### Calculated formation energy, mean nearest-neighbour distance and density for crystals of two elements

For 16 crystals of two elements, formation energy, mean nearest-neighbour distance and density were computed with RPBE, using GPAW, and are collected below. The column for mean atomic mass is fixed by each formula and was not calculated.

```
crystal             formation energy (eV/atom)  mean atomic mass (u)  mean nearest-neighbour distance (Å)  density (g/cm³)
Ta2O5 (I4/mmm)                         -2.5826                  63.1                               1.9330              5.4
IrMo (R-3m)                            -0.1184                 144.1                               2.7672             15.8
Al2O3 (R-3c)                           -2.7451                  20.4                               1.8942              3.7
IrMo (P-3m1)                            0.0962                 144.1                               2.7283             15.5
PbF2 (fluorite)                        -2.2872                  81.7                               2.6295              7.3
AgRe (CsCl type)                        1.2442                 147.0                               2.7546             15.2
GaP (R-3m)                             -0.2830                  50.3                               2.3380              3.8
VPd3 (Cu3Au type)                      -0.2341                  92.6                               2.7796             10.1
In2O3 (R-3c)                           -1.3802                  55.5                               2.1708              6.8
MgF2 (fluorite)                        -3.2221                  20.8                               2.1879              3.2
LiAl2 (fluorite)                        0.2000                  20.3                               2.6182              1.8
LiAl (Fd-3m)                           -0.1807                  17.0                               2.7799              1.7
LaPd3 (Cu3Au type)                     -0.7778                 114.5                               3.0250              9.7
LiAg2 (P-3m1)                          -0.1238                  74.2                               2.8206              6.9
MoGe2 (Pnma)                           -0.1397                  80.4                               2.6212              8.2
AlN (zinc blende)                      -1.1641                  20.5                               1.9218              3.1
```

Looking down the density column, the values run from 1.7 g/cm³ for LiAl to 15.8 g/cm³ for IrMo (R-3m). There is a general tendency for a higher mean atomic mass to come with a higher density. Compared with IrMo (R-3m), AgRe has a higher mean atomic mass, 147.0 u against 144.1 u, and nevertheless a lower density, 15.2 g/cm³ against 15.8 g/cm³. Volume per atom explains it. At 16.1 Å³ for AgRe against 15.2 Å³ for IrMo (R-3m), the extra room outweighs the heavier atoms of AgRe, leaving it less dense. Volumes from RPBE tend to be slightly larger than measured ones, which makes the densities slightly too low.